**Crystals that contain nitrogen compared by elastic constant C12 and refractive index**

This table covers 10 crystals that contain nitrogen. It shows elastic constant C12 and refractive index. Each value is a PBEsol result from VASP 6.6.1.

```
crystal       structure  C12 (GPa)  long-wavelength refractive index
MgSiN2            I-42d       98.0                             2.117
LiMgN      half-Heusler       20.7                             2.239
ScAlGa2N4         P-42m      149.8                             2.450
CaHfN2           P4/nmm      141.2                             2.602
Zr3N4             I-43d      110.7                             2.715
BeAl2SiN4         I-42m      154.0                             2.150
CaNbNO2            P4mm       64.0                             2.323
Al2GaBN4            I-4      162.3                             2.264
InBN2             I-42d      143.0                             2.657
CuTeCN           P6_3mc       28.8                             2.328
```

In this table, refractive index and elastic constant C12 show no clear relation. Of the crystals listed, 3 contain aluminium. On average their elastic constant C12 is 155.4 GPa, against 86.6 GPa for the rest.